Each of the 18 films that contain silver below was calculated with PBEsol in VASP, and the table gives the resulting minimum direct gap, surface energy, electron affinity and mean nearest-neighbour distance.

| crystal | crystal structure | film | minimum direct gap (eV) | surface energy (J/m²) | electron affinity (eV) | mean nearest-neighbour distance (Å) |
|---|---|---|---|---|---|---|
| InAgO2(11-20) | R-3m | 6.6 Å | 0.542 | 0.921 | 4.675 | 2.0578 |
| TiAg4S4(100) | I-42m | 5.9 Å | 1.427 | 0.481 | 4.554 | 2.3428 |
| GaAgO2(11-20) | R-3m | 7.5 Å | 0.721 | 1.066 | 4.523 | 1.9477 |
| InAgTeS(11-20) | R3m | 4.0 Å | 2.614 | 0.166 | 3.351 | 2.4141 |
| AlAgS2(110) | I-42d | 9.9 Å | 2.112 | 0.518 | 4.043 | 2.2854 |
| Ag2Se(010) | Cmcm | 7.8 Å | 1.082 | 0.216 | 4.197 | 2.5023 |
| AgAuTe(100) | Cmcm | 6.6 Å | 0.768 | 0.254 | 4.182 | 2.6666 |
| In2AgAsSe2(100) | I-4m2 | 4.3 Å | 0.328 | 0.367 | 4.314 | 2.5399 |
| AgReO4(001) | I4_1/a | 5.7 Å | 1.883 | 0.204 | 5.287 | 1.8587 |
| TaAgS3(001) | Pnma | 6.1 Å | 0.440 | 0.169 | 5.208 | 2.3513 |
| Ag2IBr(11-20) | R3m | 4.5 Å | 2.044 | 0.108 | 3.447 | 2.6199 |
| LiAgCl2(11-20) | R-3m | 7.4 Å | 2.595 | 0.302 | 3.328 | 2.4313 |
| InAgSe2(110) | I-42d | 6.4 Å | 1.350 | 0.327 | 4.379 | 2.5535 |
| Zn2AgBO4(100) | I-42m | 4.7 Å | 1.116 | 1.384 | 5.239 | 1.7016 |
| Ag2CO3(001) | P2_1/m | 4.9 Å | 1.966 | 0.398 | 4.316 | 1.5491 |
| LiAgTe(110) | half-Heusler | 4.6 Å | 1.437 | 0.274 | 2.946 | 2.7252 |
| InAgGe2O6(11-20) | R-3 | 7.8 Å | 1.028 | 0.546 | 5.436 | 1.8740 |
| Ag2O3(010) | Fdd2 | 12.8 Å | 0.329 | 1.157 | 6.438 | 1.9696 |

- The largest electron affinity in the set belongs to Ag2O3(010) at 6.438 eV, the smallest to LiAgTe(110) at 2.946 eV.
- Sorting by mean nearest-neighbour distance roughly sorts by electron affinity as well, but in the opposite direction.
- TaAgS3(001) and Ag2CO3(001) go the other way. Although the mean nearest-neighbour distance of TaAgS3(001) is larger (2.3513 Å versus 1.5491 Å), its electron affinity of 5.208 eV is larger than the 4.316 eV found for Ag2CO3(001).
- The 7 crystals that contain oxygen have a mean electron affinity of 5.131 eV, the others one of 3.995 eV.
- A similar mean nearest-neighbour distance does not mean a similar electron affinity: GaAgO2(11-20) and Ag2O3(010) have mean nearest-neighbour distances of 1.9477 Å and 1.9696 Å but electron affinities of 4.523 eV and 6.438 eV.